Listed are 11 films with (10-10) faces that contain carbon with their mean nearest-neighbour distance and surface energy, as calculated with PBEsol in GPAW.

```
crystal           crystal structure    film  mean nearest-neighbour distance (Å)  surface energy (J/m²)
ZrHfC2(10-10)                  R-3m   5.7 Å                               2.1355                  4.065
Hf2TiC3(10-10)                P-3m1   5.5 Å                               2.0748                  4.105
TiTaC2(10-10)                  R-3m   3.6 Å                               2.0574                  3.267
TiTa2C3(10-10)                P-3m1   8.1 Å                               2.0558                  4.132
TaC(10-10)                   P6_3mc  11.8 Å                               2.0406                  2.284
Nb2CN(10-10)                   R-3m   4.5 Å                               2.0226                  3.060
Al6SeC3S2(10-10)               P31m  10.4 Å                               2.0158                  1.148
Ti2CO(10-10)                   R-3m   4.3 Å                               1.9819                  3.167
VAlC2(10-10)                 P6_3mc   8.6 Å                               1.9333                  1.830
MoSiC2(10-10)                P6_3mc   8.0 Å                               1.8861                  1.797
CsC8(10-10)                  P6/mmm  12.9 Å                               1.6244                  2.589
```

In most cases the surface energy is higher where the mean nearest-neighbour distance is larger. Although the mean nearest-neighbour distance of Al6SeC3S2(10-10) is larger than that of CsC8(10-10) (2.0158 Å against 1.6244 Å), its surface energy is lower (1.148 J/m² against 2.589 J/m²). The mean nearest-neighbour distance of Nb2CN(10-10) (2.0226 Å) is close to that of Al6SeC3S2(10-10) (2.0158 Å), while the surface energy is 3.060 J/m² and 1.148 J/m² respectively.